Computed Poisson's ratio and lattice parameter b for a set of crystals of space group Amm2 that contain oxygen

The table lists 9 crystals of space group Amm2 that contain oxygen with their Poisson's ratio and lattice parameter b, calculated with PBE in VASP.

```
crystal,Poisson's ratio,b (Å)
BaCaTi4Pb2O12,0.24,7.661
Ba2TiPbO6,0.25,6.030
Li8SiGeO8,0.25,7.736
KNbO3,0.31,5.789
NbInPb2O6,0.36,6.019
Li2TaNbO6,0.36,6.635
Mg2ZnCdO4,0.37,7.982
MgZn2CdO4,0.37,7.994
Sc2TaNbN4O2,0.39,5.521
```

In this set, the lattice parameter b and the Poisson's ratio appear unrelated.